The following data cover 16 crystals of three elements. For each, the table gives the mean nearest-neighbour distance, density and formation energy, calculated with MACE-MPA-0 in MACE.

```
crystal            mean nearest-neighbour distance (Å)  density (g/cm³)  formation energy (eV/atom)
NaLaBi (I4/mmm)                                 3.3320             5.70                       −0.50
Pb8Se5S3 (P2/m)                                 3.0474             7.66                       −0.56
Ge2SnSe3 (P4/mmm)                               2.8407             5.70                       −0.27
Nb6HgSn (Pm-3)                                  2.7296             9.63                       −0.04
InNiCu (I4mm)                                   2.6151             9.06                       −0.01
Li3SbS4 (I-43m)                                 2.5164             2.84                       −0.71
RbOs2S6 (Fd-3m)                                 2.4530             5.16                       −0.18
Al3As2P (I-4m2)                                 2.4319             3.23                       −0.53
PdPb3O4 (I4/mmm)                                2.2778             9.79                       −0.87
WMo5N6 (C2/m)                                   2.1675            10.41                       −0.36
Sn4TeO7 (Pmm2)                                  2.1303             6.30                       −1.42
TaAgO3 (R-3c)                                   2.1012             8.95                       −2.15
SrSb2O6 (P-31m)                                 2.0818             5.24                       −2.11
Hg2Ru2O7 (Fd-3m)                                2.0351             8.52                       −0.86
GeSn3O8 (P3)                                    1.8681             3.32                       −1.53
SiGeO4 (Cm)                                     1.6605             2.37                       −2.37
```

Of the crystals listed, InNiCu has the highest formation energy, at −0.01 eV/atom, and SiGeO4 has the lowest formation energy, at −2.37 eV/atom. As a rule, crystals with a higher formation energy also have a larger mean nearest-neighbour distance, though the tendency is not strict. Compare RbOs2S6 with Pb8Se5S3: the formation energy of RbOs2S6 is higher (−0.18 eV/atom against −0.56 eV/atom), while its mean nearest-neighbour distance is smaller (2.4530 Å against 3.0474 Å). This runs against the tendency. A mean formation energy of −1.62 eV/atom is found for the 7 crystals that contain oxygen, against −0.35 eV/atom for all other crystals in the table.